Calculated density of states near the Fermi level and maximum atomic spin moment for crystals that contain tellurium

This table covers 10 crystals that contain tellurium. For each crystal it gives density of states near the Fermi level and maximum atomic spin moment. The values come from LDA calculations run in FLEUR MaX-R8.1. The crystal structures were relaxed beforehand with PBEsol.

```
crystal,DOS within 0.2 eV of the Fermi level (states/eV per atom),max. spin moment of an atom (μB)
VTe2 (CdI2 type),0.9,0.00
MoTeO4 (Cmmm),0.4,1.12
VPtTe4 (P2/m),0.6,1.36
Fe2TeSe (P-6m2),1.0,1.41
CrAgTe2 (R3m),0.2,2.83
CrTe (NiAs type),0.8,2.91
MnCrTe2 (P-3m1),0.8,3.44
MnCrTe2 (Pmma),0.8,3.50
CaMn2Te3 (P-3m1),0.6,4.04
KDyTe2 (R-3m),4.3,4.74
```

For KDyTe2, the maximum atomic spin moment is 4.74 μB. No other crystal in the table reaches this value. At the other end, VTe2 has the smallest maximum atomic spin moment, 0.00 μB. No clear tendency links the density of states near the Fermi level to the maximum atomic spin moment in these data.